**Electron mean free path at 300 K, c-axis Drude plasma energy, basal-plane phonon-limited resistivity at 300 K and minimum optical phonon frequency of crystals that contain gallium**

The electron mean free path at 300 K, c-axis Drude plasma energy, basal-plane phonon-limited resistivity at 300 K and minimum optical phonon frequency below are computed values. We got them with PBEsol in the unnamed plane-wave code, for 11 crystals that contain gallium.

<table>
<tr><th>crystal</th><th>structure</th><th>electron mean free path at 300 K (nm)</th><th>c-axis Drude plasma energy (eV)</th><th>basal-plane phonon-limited resistivity at 300 K (μΩ cm)</th><th>min. optical phonon at Γ (cm⁻¹)</th></tr>
<tr><td>SrGa2Ag3</td><td>P6/mmm</td><td>6</td><td>6.596</td><td>31.16</td><td>60.1</td></tr>
<tr><td>GaNiCu</td><td>P3m1</td><td>10</td><td>6.541</td><td>9.94</td><td>106.4</td></tr>
<tr><td>Ga4CuIr</td><td>I422</td><td>4</td><td>5.144</td><td>26.62</td><td>90.6</td></tr>
<tr><td>SrGa3Pt</td><td>I4mm</td><td>7</td><td>4.823</td><td>17.10</td><td>71.9</td></tr>
<tr><td>Ti2GaCu</td><td>P4/mmm</td><td>5</td><td>3.373</td><td>22.45</td><td>137.6</td></tr>
<tr><td>BaMgGa3</td><td>I-4m2</td><td>7</td><td>3.337</td><td>27.51</td><td>79.6</td></tr>
<tr><td>GaMo2C</td><td>R3m</td><td>7</td><td>3.333</td><td>13.63</td><td>117.8</td></tr>
<tr><td>Hf2GaC</td><td>R-3m</td><td>11</td><td>2.793</td><td>12.03</td><td>117.8</td></tr>
<tr><td>Ti2GaC</td><td>R-3m</td><td>11</td><td>2.534</td><td>11.45</td><td>132.1</td></tr>
<tr><td>Ta2GaC</td><td>R3m</td><td>9</td><td>2.530</td><td>11.69</td><td>110.7</td></tr>
<tr><td>BaAlGa</td><td>P-6m2</td><td>3</td><td>1.792</td><td>91.21</td><td>85.5</td></tr>
</table>

The electron mean free path at 300 K and the basal-plane phonon-limited resistivity at 300 K mostly pull in opposite directions. The crystals with the longer electron mean free path at 300 K tend to have the lower basal-plane phonon-limited resistivity at 300 K. Here's an exception. The electron mean free path at 300 K of SrGa2Ag3, 6 nm, is longer than the 4 nm of Ga4CuIr. Even so, the basal-plane phonon-limited resistivity at 300 K of SrGa2Ag3 is higher: 31.16 μΩ cm, where Ga4CuIr has 26.62 μΩ cm. Now group them. Crystals that contain carbon: 4 of them, mean electron mean free path at 300 K 10 nm. All the others: mean electron mean free path at 300 K 6 nm.